## Barium vacancies: maximum atomic spin moment, maximum gap near the Fermi level and defect formation energy

The table below collects the maximum atomic spin moment, maximum gap near the Fermi level and defect formation energy of 8 barium vacancies, all of them calculated with r2SCAN in VASP 6.6.1.

| crystal | crystal structure | defect | max. spin moment of an atom (μB) | max. gap near the Fermi level (eV) | defect formation energy (eV) |
|---|---|---|---|---|---|
| BaLiF3 | cubic perovskite | Ba vacancy, cell of 39 atoms | 0.085 | 7.8 | 14.23 |
| BaClF | P4/nmm | Ba vacancy, cell of 23 atoms | 0.283 | 6.5 | 12.53 |
| BaTiO3 | P4mm | Ba vacancy, cell of 29 atoms | 0.226 | 2.2 | 9.91 |
| Ba3MgTaNbO9 | P3m1 | Ba vacancy (site 2 of 3), cell of 29 atoms | 0.303 | 3.1 | 9.85 |
| Ba2LaTaO6 | R-3 | Ba vacancy, cell of 29 atoms | 0.262 | 4.0 | 9.24 |
| BaO | rock salt | Ba vacancy, cell of 31 atoms | 0.252 | 2.6 | 6.96 |
| BaMn2Sb2 | I4/mmm | Ba vacancy, cell of 24 atoms | 4.105 | 0.6 | 3.93 |
| Ba3P4 | Fdd2 | Ba vacancy (site 2 of 2), cell of 27 atoms | 0.095 | 0.5 | 1.69 |

The maximum atomic spin moments range from 0.085 μB for the Ba vacancy in BaLiF3 up to 4.105 μB for the Ba vacancy in BaMn2Sb2. If one sets the defect formation energy against the maximum atomic spin moment, no consistent pattern emerges for these crystals. The defect energies assume neutral defects and atoms exchanged with the pure elements.